We look at 13 crystals of space group Pmm2 in this table. The columns hold the formation energy, degree of spin polarisation near the Fermi level, density and net spin moment per atom. Every value was calculated with VASP 6.6.1 using PBEsol.

| crystal | formation energy (eV/atom) | degree of spin polarisation (%) | density (g/cm³) | net moment per atom (μB) |
|---|---|---|---|---|
| MnFePdPt | -0.1146 | 41.98 | 12.5 | 1.8 |
| FeCo2Pd | 0.0815 | 69.19 | 9.9 | 1.6 |
| Fe2NiPd | 0.0310 | 65.85 | 9.5 | 1.6 |
| FeCo2Pt | -0.0297 | 56.76 | 12.8 | 1.6 |
| FeCo2Ni | 0.0188 | 57.95 | 9.2 | 1.5 |
| Fe2Ni4PdPt | -0.0909 | 61.17 | 11.3 | 1.2 |
| LiMn2AgO4 | -1.3969 | 53.46 | 5.6 | 1.0 |
| Co3Ni2Pt3 | -0.0642 | 61.75 | 14.8 | 1.0 |
| Co2Ni3Pd2Pt | 0.0176 | 73.75 | 12.0 | 0.9 |
| CoCu | 0.1479 | 68.93 | 9.4 | 0.8 |
| CoNi6Pd | 0.0448 | 78.24 | 9.8 | 0.7 |
| CoCuAg2 | 0.3308 | 67.93 | 10.1 | 0.4 |
| Zr2HfVN4 | -1.7220 | 17.91 | 8.8 | 0.1 |

Now compare degree of spin polarisation near the Fermi level and formation energy. Crystals with a higher degree of spin polarisation near the Fermi level mostly have a higher formation energy as well. This is a tendency, not a strict rule. Here is a case that breaks the rule. Co2Ni3Pd2Pt has a degree of spin polarisation near the Fermi level of 73.75 %, CoCuAg2 one of 67.93 %. So the degree of spin polarisation near the Fermi level is higher for Co2Ni3Pd2Pt. Its formation energy is 0.0176 eV/atom, though, and that is lower than 0.3308 eV/atom for CoCuAg2. Now group the crystals. Take the 8 that contain cobalt. Their degree of spin polarisation near the Fermi level averages 66.81 %. For the rest, the average is 48.07 %. Which crystal has the highest degree of spin polarisation near the Fermi level? It is CoNi6Pd, at 78.24 %. The lowest belongs to Zr2HfVN4, at 17.91 %.